### Minimum direct gap, density, mean nearest-neighbour distance and effective electron mass for a set of crystals of space group Pmm2

Data: minimum direct gap, density, mean nearest-neighbour distance and effective electron mass of 10 crystals of space group Pmm2, each value calculated in VASP with r2SCAN.

```
crystal	minimum direct gap (eV)	density (g/cm³)	mean nearest-neighbour distance (Å)	electron mass (mₑ)
MgCdSnO3	1.15	4.86	2.016	0.40
ZrPbBi2O6	1.47	7.70	2.144	0.57
MgCdSeS	2.16	4.01	2.512	0.20
ZrHfGe2O6	2.16	6.15	2.045	0.52
LiZr2AlO6	2.87	4.04	1.972	0.57
Mg2TiSnO6	2.92	3.93	1.928	0.49
Ba3HfTi2O9	2.95	6.81	2.124	0.88
KScHf2O6	4.40	6.37	2.063	0.97
Sr2ZrHfO6	4.40	6.38	2.205	0.53
Zr3HfO8	4.79	7.16	2.068	0.86
```

The highest density belongs to ZrPbBi2O6 (7.70 g/cm³), the lowest density to Mg2TiSnO6 (3.93 g/cm³). A higher density generally goes with a larger effective electron mass.

Compare ZrPbBi2O6 with KScHf2O6: the density is 7.70 g/cm³ and 6.37 g/cm³, so ZrPbBi2O6 has the higher density. The effective electron mass of ZrPbBi2O6 (0.57 mₑ) is nevertheless smaller than that of KScHf2O6 (0.97 mₑ). Another counterexample: the density is higher for ZrHfGe2O6 (6.15 g/cm³) than for LiZr2AlO6 (4.04 g/cm³), whereas the effective electron mass is smaller for ZrHfGe2O6 (0.52 mₑ) than for LiZr2AlO6 (0.57 mₑ). Compare KScHf2O6 and Sr2ZrHfO6: density 6.37 g/cm³ and 6.38 g/cm³, effective electron mass 0.97 mₑ and 0.53 mₑ. The first pair is close, the second is not.